Calculations with PET-OMAD-S in UPET give the entropy at 298 K, Grüneisen parameter, Debye temperature and Young's modulus of 12 crystals that contain zinc, collected in the table below.

```
crystal	structure	entropy at 298 K (J/(K·mol of atoms))	Grüneisen parameter at 300 K	elastic Debye temperature (K)	Young's modulus (GPa)
Zn3HgSe4	P-43m	40	0.695	229	63.79
MgZnSe2	P3m1	36	0.534	236	47.81
ZnPt6Sn	Fm-3m	41	3.160	264	191.44
Zn4Se3S	P-43m	35	0.806	286	76.22
Na4Mg3ZnAs4	I-42m	35	1.392	287	49.60
YZn5	P6/mmm	37	1.973	347	126.32
Li4Zn3CdAs4	P-43m	31	1.266	351	93.52
ScZn	CsCl type	35	1.358	360	104.46
Zn2SO	P-4m2	27	0.689	365	95.85
Li2MgZnAs2	P-4m2	29	1.383	389	90.37
ZnCdC2O6	R-3	18	1.240	460	114.86
LiZnP	half-Heusler	25	1.452	502	128.33
```

ZnPt6Sn tops the list for entropy at 298 K with 41 J/(K·mol of atoms), while ZnCdC2O6 comes last with 18 J/(K·mol of atoms). Where the entropy at 298 K is higher, the Debye temperature is mostly lower. YZn5 and Zn4Se3S go against this tendency. YZn5 has the higher entropy at 298 K (37 J/(K·mol of atoms) against 35 J/(K·mol of atoms)), yet its Debye temperature is higher than that of Zn4Se3S: 347 K compared with 286 K. Split the table in two. The 3 crystals that contain selenium average 37 J/(K·mol of atoms) in entropy at 298 K, the remainder 31 J/(K·mol of atoms).